For 8 crystals that contain oxygen, the band gaps were determined by calculation. The method was r2SCAN0 and the code was VASP 6.6.1. The geometries used here were obtained from earlier relaxations with PBE. The mean atomic mass requires no calculation, as it is fixed by the chemical formula.

| crystal | structure | mean atomic mass (u) | band gap (eV) |
|---|---|---|---|
| GaInCu2O4 | P-3m1 | 47.0 | 2.6 |
| SiGe3C2S2O2 | P1 | 36.6 | 3.8 |
| ScNbSn2O6 | Amm2 | 47.1 | 4.2 |
| BaTiO3 | P4mm | 46.6 | 4.3 |
| ZrHfGe2O8 | P2 | 45.2 | 6.3 |
| ZrSiGeO6 | P2 | 32.0 | 7.2 |
| ZrHfSi2O8 | P1 | 37.8 | 7.4 |
| SiO2 | rutile | 20.0 | 8.3 |

In broad terms, the mean atomic mass tends to be lower where the band gap is larger. Comparing BaTiO3 with SiGe3C2S2O2 illustrates a departure from the trend. With a band gap of 4.3 eV against 3.8 eV, BaTiO3 might be expected to follow the pattern, yet its mean atomic mass of 46.6 u is higher than the 36.6 u found for SiGe3C2S2O2. Values of the band gap range from 2.6 eV for GaInCu2O4 to 8.3 eV for SiO2.